### Surface energy and mean nearest-neighbour distance for a set of films that contain oxygen

The following 13 films that contain oxygen were calculated with MACE-MPA-0, using MACE. For each crystal the table shows the surface energy and mean nearest-neighbour distance.

```
crystal          crystal structure    film  surface energy (J/m²)  mean nearest-neighbour distance (Å)
BaZrO2(11-20)                  R3m   3.7 Å                  0.104                                 2.21
Y2O3(11-20)                  P-3m1   7.3 Å                  1.345                                 2.19
La2CuO4(100)                I4/mmm   9.9 Å                  0.908                                 2.17
InAgO2(10-10)                 R-3m   4.7 Å                  1.277                                 2.10
HfO2(001)                     Pbca   5.0 Å                  1.317                                 2.05
ZrHfO4(010)                     Pc  10.5 Å                  0.953                                 2.03
LaGaO3(11-20)                 R-3c   5.5 Å                  0.842                                 2.01
Sc2O3(0001)                   R-3c   4.7 Å                  1.340                                 1.96
OsO2(100)                   rutile   8.9 Å                  1.745                                 1.95
ScTaO4(001)                   P2/c  10.1 Å                  1.242                                 1.94
AlIn2Cu3O6(010)               C2/m  14.4 Å                  0.983                                 1.91
TiIrO4(010)                 P2_1/c   7.3 Å                  1.174                                 1.90
CO2(001)                  P4_12_12  16.9 Å                 -0.418                                 1.35
```

Of all the crystals listed, OsO2(100) has the highest surface energy, at 1.745 J/m². The lowest value belongs to CO2(001), at -0.418 J/m². For this set of crystals, the mean nearest-neighbour distance does not follow the surface energy in any obvious way.